# Effective electron mass and minimum optical phonon frequency of crystals that contain chlorine

We calculated the effective electron mass and minimum optical phonon frequency of 7 crystals that contain chlorine with PBE, using VASP, and the results are collected in the following table.

| crystal | electron mass (mₑ) | min. optical phonon at Γ (cm⁻¹) |
|---|---|---|
| SrHCl (P4/nmm) | 0.575 | 96.09 |
| Tl2SnCl6 (Fm-3m) | 0.549 | -33.79 |
| Na3LiCl4 (P-43m) | 0.494 | 61.53 |
| CsRb3Br2Cl2 (I4/mmm) | 0.411 | 32.01 |
| K5Br4Cl (I4/mmm) | 0.402 | 25.42 |
| LiAg3Br2Cl2 (P4mm) | 0.260 | -137.27 |
| AlAuAsCl (R3m) | 0.226 | -45.91 |

Among the crystals considered, SrHCl has the highest minimum optical phonon frequency (96.09 cm⁻¹) and LiAg3Br2Cl2 the lowest (-137.27 cm⁻¹). There is a tendency for the minimum optical phonon frequency to increase along with the effective electron mass: crystals with a larger effective electron mass mostly have a higher minimum optical phonon frequency. Not all crystals follow this pattern. The effective electron mass is larger for Tl2SnCl6 (0.549 mₑ) than for CsRb3Br2Cl2 (0.411 mₑ), whereas the minimum optical phonon frequency of Tl2SnCl6 (-33.79 cm⁻¹) is lower than that of CsRb3Br2Cl2 (32.01 cm⁻¹).

Where a phonon frequency in the table is negative, it stands for an imaginary frequency. This implies that the structure is unstable in the form in which it was computed.